## Shear modulus and elastic constant C33 in crystals that contain antimony

The table below lists the shear modulus and elastic constant C33 of 12 crystals that contain antimony, all of which I calculated with PBE in VASP.

| crystal | structure | shear modulus (GPa) | C33 (GPa) |
|---|---|---|---|
| K2Mg2SbP | P3m1 | 8.18 | 33 |
| TlSbO3 | R-3 | 12.88 | 4 |
| Mg3Sb2 | P-3m1 | 16.54 | 77 |
| InAlSb2 | P-4m2 | 23.68 | 64 |
| In4SbAsP2 | R3m | 24.05 | 95 |
| BaMg2Sb2 | P-3m1 | 24.20 | 65 |
| AlInSbP | P3m1 | 25.24 | 112 |
| Ga2InBSb4 | P3m1 | 25.91 | 114 |
| SrHfSb2Te2 | P4mm | 26.89 | 86 |
| Al4SbAsP2 | R3m | 39.17 | 139 |
| Ga3B2SbAs4 | R3m | 45.89 | 174 |
| Li2TaSbO6 | R3 | 102.11 | 280 |

The highest shear modulus in the table belongs to Li2TaSbO6 (102.11 GPa), the lowest to K2Mg2SbP (8.18 GPa). Where one crystal has a higher elastic constant C33 than another, its shear modulus is usually higher too. AlInSbP has a higher elastic constant C33 than SrHfSb2Te2 (112 GPa against 86 GPa), yet its shear modulus is lower: 25.24 GPa against 26.89 GPa.